**Calculated surface energy and band gap of films that contain tellurium**

The table below lists the surface energy and band gap of 8 films that contain tellurium. All values were calculated with PBEsol in GPAW with local orbitals.

| crystal | crystal structure | film | surface energy (J/m²) | band gap (eV) |
|---|---|---|---|---|
| GeSnTe2(010) | Cm | 6.4 Å | 0.517 | 0.408 |
| MgHgTeSe(11-20) | P3m1 | 6.7 Å | 0.302 | 1.566 |
| Bi2Sb2Te5Se(010) | Cm | 4.3 Å | 0.383 | 1.197 |
| Cd2HgTe2Se(11-20) | P3m1 | 6.8 Å | 0.324 | 1.236 |
| GeBiTe2(110) | P2/m | 6.2 Å | 0.296 | 0.000 |
| SnTe(001) | rock salt | 12.5 Å | 0.286 | 0.382 |
| InAuTe2(11-20) | P3m1 | 6.8 Å | 0.205 | 0.661 |
| ZnCdTeSe(11-20) | P3m1 | 8.5 Å | 0.222 | 1.628 |

Knowing the band gap of a crystal in this table says little about its surface energy.